Crystals of space group P3m1 compared by longitudinal speed of sound, maximum zone-centre phonon frequency without LO shift, formation energy and elastic constant C33

This table holds calculated values of longitudinal speed of sound, maximum zone-centre phonon frequency without LO shift, formation energy and elastic constant C33 for 13 crystals of space group P3m1. The calculations used PBEsol and were run in the unnamed plane-wave code.

\begin{tabular}{lrrrr}
\hline
crystal & longitudinal speed of sound (km/s) & max. phonon at Γ, no LO shift (cm⁻¹) & formation energy (eV/atom) & C33 (GPa) \\
\hline
TiNb4CN4 & 8.6 & 684 & -1.17 & 800 \\
Al3CuAg & 5.2 & 336 & -0.07 & 186 \\
AlGa2In3As6 & 4.4 & 351 & -0.25 & 128 \\
Hg4TeSe2S & 2.9 & 248 & -0.16 & 82 \\
In6SbAs4P & 4.0 & 299 & -0.15 & 107 \\
Zn5HgTe5S & 3.6 & 308 & -0.37 & 100 \\
Y3ScIn4B4N12 & 5.2 & 1088 & -0.47 & 92 \\
Hg4TeSe3 & 2.9 & 172 & -0.18 & 79 \\
MgZn3Se4 & 4.3 & 315 & -0.79 & 109 \\
Ga3InSb2As2 & 4.2 & 246 & -0.15 & 120 \\
Ta2VWC2 & 5.8 & 692 & -0.49 & 496 \\
TiWN & 6.4 & 612 & -0.91 & 468 \\
Ti3Al2RuN2 & 7.5 & 605 & -0.93 & 302 \\
\hline
\end{tabular}

The longitudinal speed of sound and the elastic constant C33 tend to move together. Where the longitudinal speed of sound is higher, the elastic constant C33 is mostly higher too. An exception appears between Y3ScIn4B4N12 (longitudinal speed of sound 5.2 km/s, elastic constant C33 92 GPa) and Ga3InSb2As2 (longitudinal speed of sound 4.2 km/s, elastic constant C33 120 GPa). The longitudinal speed of sound is higher for Y3ScIn4B4N12, but its elastic constant C33 is lower.